**Point defects in crystals that contain magnesium: maximum atomic spin moment and maximum gap near the Fermi level**

The values below are calculated, not measured. They give the maximum atomic spin moment and maximum gap near the Fermi level of 11 point defects in crystals that contain magnesium, from PBEsol+D3(BJ) runs in SIESTA. The structures used here come from an earlier relaxation with PBEsol.

| crystal | crystal structure | defect | max. spin moment of an atom (μB) | max. gap near the Fermi level (eV) |
|---|---|---|---|---|
| MgO | rock salt | N-doped, cell of 32 atoms | 0.563 | 3.89 |
| Mg2GeSnN4 | Pc | 12.5% Cu | 0.445 | 1.05 |
| Mg5ZnO6 | Amm2 | Au-doped, cell of 48 atoms | 0.425 | 0.80 |
| MgZnO2 | R-3m | N-doped, −3% biaxial strain in the (0001) plane, cell of 28 atoms | 0.424 | 2.42 |
| Mg2SiGeN4 | P2_1 | Mg vacancy (site 2 of 2), cell of 31 atoms | 0.389 | 2.89 |
| MgZn4O5 | R3m | Zn vacancy (site 4 of 4), cell of 29 atoms | 0.388 | 1.20 |
| LiMgN | Pnma | Mg vacancy, cell of 23 atoms | 0.376 | 2.16 |
| MgGeO3 | Cmcm | Mg vacancy, cell of 29 atoms | 0.364 | 2.45 |
| Mg2Zn3O5 | Imm2 | Zn vacancy (site 1 of 2), cell of 29 atoms | 0.337 | 1.88 |
| MgCdSeS | P3m1 | Cu-doped, cell of 36 atoms | 0.309 | 1.37 |
| Mg2ZnO3 | P-3m1 | Zn vacancy, cell of 23 atoms | 0.246 | 3.46 |

We see no clear link between the maximum atomic spin moment and the maximum gap near the Fermi level in these data.